This table gives calculated values of the volume per atom and density for 10 crystals that contain chromium. The calculations were carried out with PET-OMat-S+D3(BJ) in UPET 0.3.1. The mean atomic mass needs no calculation, since it is determined by the formula of each crystal.

```
crystal            volume per atom (Å³)  mean atomic mass (u)  density (g/cm³)
CaLiCrF6 (P-31c)                 12.510                 23.67             3.14
K3Cr2AgO8 (P-3m1)                15.987                 32.65             3.39
CrSiTe3 (R-3)                    25.922                 92.58             5.93
CrSbO4 (Cmcm)                    12.498                 39.63             5.26
K6CrIrF12 (R-3m)                 17.512                 35.34             3.35
VCrO4 (Cmcm)                     11.933                 27.82             3.87
CrGeTe3 (R-3)                    26.428                101.49             6.38
K3NaCr2O8 (P-3m1)                15.931                 26.59             2.77
CrPO4 (Cmcm)                     10.559                 24.49             3.85
CrO3 (Ama2)                      14.633                 25.00             2.84
```

Of all the entries, CrPO4 shows the smallest volume per atom and CrGeTe3 the largest, with values of 10.559 Å³ and 26.428 Å³ respectively. A larger volume per atom usually goes together with a higher mean atomic mass in this table.

The comparison of K3NaCr2O8 with CrSbO4 runs against this pattern. Although K3NaCr2O8 has a larger volume per atom (15.931 Å³ versus 12.498 Å³), its mean atomic mass of 26.59 u is lower than that of CrSbO4 (39.63 u). Another case that runs against the tendency involves CaLiCrF6 and VCrO4. The volume per atom is larger for CaLiCrF6, at 12.510 Å³, than for VCrO4, at 11.933 Å³, whereas the mean atomic mass is lower for CaLiCrF6 (23.67 u) than for VCrO4 (27.82 u).